# Band gaps of crystals of space group P3m1

For 11 crystals of space group P3m1, this entry gives band gaps as obtained from HSE06 calculations in the unnamed code. The geometries used here come from an earlier relaxation with PBE. The mean atomic mass is not a calculated result. It follows from the chemical formula.

```json
[
  {"crystal": "Cs3BiSbBr9", "mean atomic mass (u)": 103, "band gap (eV)": 2.983},
  {"crystal": "Sc2GaInN4", "mean atomic mass (u)": 41, "band gap (eV)": 2.326},
  {"crystal": "Al2GaInN4", "mean atomic mass (u)": 37, "band gap (eV)": 2.311},
  {"crystal": "Mg2Zn2Cd2Se5S", "mean atomic mass (u)": 69, "band gap (eV)": 2.012},
  {"crystal": "MgHgTeSe", "mean atomic mass (u)": 108, "band gap (eV)": 0.990},
  {"crystal": "Cd2Hg2SeS3", "mean atomic mass (u)": 100, "band gap (eV)": 0.853},
  {"crystal": "Al2GaSb2As", "mean atomic mass (u)": 74, "band gap (eV)": 0.723},
  {"crystal": "Nb3VC2", "mean atomic mass (u)": 59, "band gap (eV)": 0.000},
  {"crystal": "HgSn2Te2Se", "mean atomic mass (u)": 129, "band gap (eV)": 0.000},
  {"crystal": "GaB2Sb2As", "mean atomic mass (u)": 68, "band gap (eV)": 0.000},
  {"crystal": "Ga2PN", "mean atomic mass (u)": 46, "band gap (eV)": 0.000}
]
```

Similar mean atomic mass does not imply similar band gap: Mg2Zn2Cd2Se5S (69 u, 2.012 eV) and GaB2Sb2As (68 u, 0.000 eV) show this. No clear relation between mean atomic mass and band gap appears in this table.